Calculated ionisation energy and minimum direct gap for films with (010) faces

We calculated ionisation energy and minimum direct gap for 10 films with (010) faces with PBE, running GPAW. The values follow.

| crystal | crystal structure | film | ionisation energy (eV) | minimum direct gap (eV) |
|---|---|---|---|---|
| SiGe5(010) | Imm2 | 18.1 Å, H-capped | 4.37 | 0.822 |
| GaAlSb2(010) | Cm | 8.8 Å | 4.72 | 1.140 |
| SiGe(010) | Pmm2 | 5.9 Å, H-capped | 4.76 | 1.560 |
| LiPbIO(010) | C2/m | 8.1 Å | 5.10 | 2.754 |
| SnS(010) | Pnma | 6.0 Å | 5.13 | 1.007 |
| K2SiPbTe4(010) | C2/m | 6.3 Å | 3.52 | 0.169 |
| Na3ScCl6(010) | P2_1/c | 14.4 Å | 7.11 | 3.398 |
| MgGeN2(010) | Pna2_1 | 13.3 Å | 5.49 | 2.161 |
| MgSiN2(010) | Pna2_1 | 6.5 Å | 5.40 | 2.983 |
| NaNO2(010) | Imm2 | 11.0 Å | 6.29 | 2.069 |

Minimum direct gap ranges from 0.169 eV for K2SiPbTe4(010) to 3.398 eV for Na3ScCl6(010). Where the minimum direct gap is larger, the ionisation energy is mostly higher too.

An exception is SiGe(010). Its minimum direct gap, 1.560 eV, is larger than that of SnS(010), 1.007 eV, but its ionisation energy, 4.76 eV, is lower than the 5.13 eV of SnS(010). Ionisation energy values of 5.10 eV for LiPbIO(010) and 6.29 eV for NaNO2(010) give another exception: the ionisation energy of LiPbIO(010) is lower, although its minimum direct gap is larger (2.754 eV against 2.069 eV).